The table lists substitution energy and distance to the site's neighbours for 13 point defects in crystals that contain oxygen, calculated at the optPBE-vdW level with VASP.

| crystal | crystal structure | defect | substitution energy (eV) | mean distance to neighbours (Å) |
|---|---|---|---|---|
| ScVO4 | I4_1/a | In-doped, cell of 24 atoms | 7.1 | 2.1049 |
| InGaZnO4 | R3m | Cr-doped, cell of 28 atoms | -0.7 | 2.0649 |
| WO3 | P4/ncc | Te-doped, cell of 32 atoms | 6.3 | 1.9264 |
| La2BiO2 | I4/mmm | N-doped, cell of 25 atoms | 4.2 | 2.3349 |
| AlAgO2 | Pna2_1 | P-doped, cell of 32 atoms | 5.0 | 2.3391 |
| La2O3 | P-3m1 | V-doped, cell of 45 atoms | 4.1 | 2.5683 |
| SnO2 | P4_2/mnm | Y-doped, cell of 24 atoms | -3.0 | 2.2301 |
| Li3PO4 | Pmn2_1 | N-doped, cell of 32 atoms | 5.5 | 1.6252 |
| GeO2 | Pbcn | Se-doped, cell of 24 atoms | 6.4 | 2.2965 |
| ZnO | zinc blende | Cd-doped, cell of 32 atoms | 1.1 | 2.2058 |
| MgO | rock salt | Ni-doped, cell of 54 atoms | 4.3 | 2.1392 |
| BaFeO3 | P6_3/mmc | Co-doped, cell of 30 atoms | 1.1 | 1.9297 |
| CaWO4 | I4_1/a | V-doped, cell of 24 atoms | 1.7 | 1.7438 |

Sorting by distance to the site's neighbours does not bring the substitution energies into any clear order.